# Calculated values of Fermi velocity and lattice parameter a across crystals of the CsCl type that contain molybdenum

This table summarises the Fermi velocity and lattice parameter a of 6 crystals of the CsCl type that contain molybdenum. Each value comes from a PBEsol calculation run in GPAW.

\begin{tabular}{lrr}
\hline
crystal & mean Fermi velocity (×10⁵ m/s) & a (Å) \\
\hline
CoMo & 3.0 & 2.9666 \\
MnMo & 3.4 & 2.9571 \\
PtMo & 4.0 & 3.1405 \\
TiMo & 4.3 & 3.1286 \\
TaMo & 7.9 & 3.1969 \\
NbMo & 8.5 & 3.1917 \\
\hline
\end{tabular}

NbMo tops the table for Fermi velocity with 8.5 ×10⁵ m/s, while CoMo comes last with 3.0 ×10⁵ m/s. The Fermi velocity and the lattice parameter a broadly move together: crystals with a higher Fermi velocity mostly show a larger lattice parameter a. The tendency does not hold for MnMo and CoMo. The Fermi velocity is 3.4 ×10⁵ m/s for MnMo and 3.0 ×10⁵ m/s for CoMo, while the lattice parameter a is 2.9571 Å and 2.9666 Å respectively, so the lattice parameter a of MnMo is smaller.